The table lists 12 crystals of space group P4/mmm with their Debye temperature, mean nearest-neighbour distance and elastic constant C12. All values were calculated with PET-MAD-S 1.6 in UPET.

```
crystal   elastic Debye temperature (K)  mean nearest-neighbour distance (Å)  C12 (GPa)
PtRhMo6                          300.91                               2.7750     210.21
TiVC2                            870.30                               2.1209     150.03
Ti2TaMo3                         261.75                               2.7587     130.44
ZrHfB2                           456.13                               2.4322     119.93
InAu2Pd                          157.52                               2.8483     115.09
ZrAg5                            225.75                               2.9066      73.65
GeSnTeS                          258.03                               2.9430      55.85
Sc2AlN3                          969.93                               2.1161      51.37
NaAgCl2                          221.15                               2.7937      36.56
NaAgBr2                          190.30                               2.9223      31.87
SrMg2Al                          306.44                               3.1357      21.97
BaMg2Pb                          171.78                               3.3433      20.40
```

The elastic constant C12 ranges from 20.40 GPa for BaMg2Pb to 210.21 GPa for PtRhMo6. The elastic constant C12 and the mean nearest-neighbour distance tend to move in opposite directions. Where the elastic constant C12 is higher, the mean nearest-neighbour distance is mostly smaller. PtRhMo6 and Sc2AlN3 form an exception. The elastic constant C12 of PtRhMo6 is 210.21 GPa, against 51.37 GPa for Sc2AlN3. The mean nearest-neighbour distance of PtRhMo6 is 2.7750 Å, which is larger than the 2.1161 Å of Sc2AlN3. Another exception is the pair of ZrAg5 and NaAgCl2. ZrAg5 has the higher elastic constant C12, with 73.65 GPa against 36.56 GPa. Yet the mean nearest-neighbour distance of ZrAg5 is larger, with 2.9066 Å against 2.7937 Å.